**Surface energy, ionisation energy, minimum direct gap and electron affinity of films that contain tellurium**

The table below lists the surface energy, ionisation energy, minimum direct gap and electron affinity of 17 films that contain tellurium, all calculated with PBEsol in CP2K.

```
crystal,crystal structure,film,surface energy (J/m²),ionisation energy (eV),minimum direct gap (eV),electron affinity (eV)
Ag6TeO6(10-11),R-3,10.0 Å,0.4,5.6,0.3,5.4
ZnCd3Te4(010),Cm,9.0 Å,0.2,5.3,1.9,3.5
AlAgTe2(11-20),P3m1,4.4 Å,0.2,5.2,2.3,3.0
Hg3Te2S(11-20),P3m1,4.5 Å,0.1,5.1,1.3,3.8
CdHg2Te3(010),Imm2,6.9 Å,0.2,5.0,1.0,4.0
RuTe2(001),Pa-3,9.6 Å,1.0,4.9,0.4,4.5
Sc2GeTe4(100),I-4m2,11.7 Å,0.3,4.9,0.7,4.5
PdTe2(001),Pa-3,6.6 Å,0.4,4.9,0.4,4.7
Ge4SnTe2S3(11-20),R3m,4.0 Å,0.3,4.9,1.1,3.8
NaGaTe2(101),I4/mcm,15.5 Å,0.4,4.9,0.7,4.3
GeTe(11-20),R3m,10.4 Å,0.4,4.8,0.6,4.2
Sn3Te2Se(11-20),P-3m1,4.4 Å,0.3,4.5,0.9,3.6
Sn2Sb2Te5(010),Cm,12.4 Å,0.2,4.4,0.5,4.0
Y2TeO2(100),I4/mmm,3.9 Å,1.0,4.4,1.3,3.1
Pb5TeSe2S2(100),I4mm,6.5 Å,0.5,4.4,0.7,4.1
PbTe(001),rock salt,16.4 Å,0.3,4.3,0.6,3.7
Pb2TeSe(100),C2/m,14.5 Å,0.4,4.0,0.4,3.6
```

- Crystals with a larger minimum direct gap mostly have a smaller electron affinity.
- Not every pair fits. Sc2GeTe4(100) has a minimum direct gap of 0.7 eV and Pb2TeSe(100) one of 0.4 eV, so the minimum direct gap of Sc2GeTe4(100) is larger, but the electron affinity of Sc2GeTe4(100) is larger: 4.5 eV, compared with 3.6 eV for Pb2TeSe(100).
- Ag6TeO6(10-11) has the largest electron affinity here, 5.4 eV, while AlAgTe2(11-20) has the smallest electron affinity, 3.0 eV.